**Calculated surface energy and mean nearest-neighbour distance of films with (100) faces**

We calculated the surface energy and mean nearest-neighbour distance of 12 films with (100) faces. The method was PET-OMat-S, and the program was UPET.

| crystal | crystal structure | film | surface energy (J/m²) | mean nearest-neighbour distance (Å) |
|---|---|---|---|---|
| TaWN2(100) | Imm2 | 8.8 Å | 2.1 | 2.136 |
| Zr3HfN4(100) | Imm2 | 6.3 Å | 1.9 | 2.136 |
| VCoSi(100) | Pnma | 5.9 Å | 3.0 | 2.306 |
| CoNiCu(100) | Imm2 | 4.9 Å | 2.2 | 2.386 |
| NiPtSiGe(100) | P2_1 | 9.7 Å | 0.7 | 2.407 |
| MoSiGe(100) | Pmn2_1 | 3.4 Å | 1.7 | 2.463 |
| TiPdSi2(100) | Pmn2_1 | 5.9 Å | 1.2 | 2.508 |
| AlGa2SbAs2(100) | Imm2 | 6.2 Å | 0.6 | 2.522 |
| Cd3SeS2(100) | Imm2 | 8.4 Å | 0.3 | 2.534 |
| Hf3Ge2(100) | P4/mbm | 7.2 Å | 2.1 | 2.699 |
| In2SbAs(100) | Pmn2_1 | 9.1 Å | 0.4 | 2.715 |
| SrBr2(100) | Pnma | 11.5 Å | 0.1 | 3.095 |

Crystals with a higher surface energy mostly have a smaller mean nearest-neighbour distance. There are exceptions. NiPtSiGe(100) and Hf3Ge2(100) are a counterexample. With 2.1 J/m² against 0.7 J/m², Hf3Ge2(100) has the higher surface energy. But its mean nearest-neighbour distance is larger: 2.699 Å, against 2.407 Å for NiPtSiGe(100).